The table below lists the minimum direct gap and electron affinity of 13 films that contain oxygen. All values were calculated with HSE06 in VASP. All crystals had first been relaxed with r2SCAN, and these structures were then used for the calculations.

\begin{tabular}{lrrrr}
\hline
crystal & crystal structure & film & minimum direct gap (eV) & electron affinity (eV) \\
\hline
ScTaO4(100) & I-4m2 & 3.9 Å & 6.3 & 2.593 \\
KBrO3(11-20) & R3m & 11.8 Å & 5.6 & 1.878 \\
ZnSiO3(11-20) & R3m & 7.8 Å & 4.7 & 3.546 \\
V2CdO6(010) & C2/m & 7.2 Å & 4.4 & 4.229 \\
NbAlO4(010) & Pbcn & 16.9 Å & 4.2 & 3.726 \\
TaVO5(010) & P2\_1/m & 5.6 Å & 3.7 & 4.466 \\
MgZnO2(11-20) & R3m & 8.1 Å & 3.7 & 3.031 \\
WO3(100) & P4/ncc & 7.9 Å & 3.5 & 6.240 \\
LaCuO2(11-20) & R-3m & 5.8 Å & 3.1 & 1.319 \\
V2O5(010) & Pmmn & 17.5 Å & 2.9 & 5.234 \\
Na3In2CoO6(010) & C2/m & 4.7 Å & 2.6 & 2.852 \\
ThSeO(100) & P4/nmm & 10.0 Å & 2.3 & 2.446 \\
Cu2O(311) & Pn-3m & 5.1 Å & 2.1 & 4.056 \\
\hline
\end{tabular}

The minimum direct gap ranged from 2.1 eV for Cu2O(311) to 6.3 eV for ScTaO4(100). I looked for a link between electron affinity and minimum direct gap but found none that was clear in these data.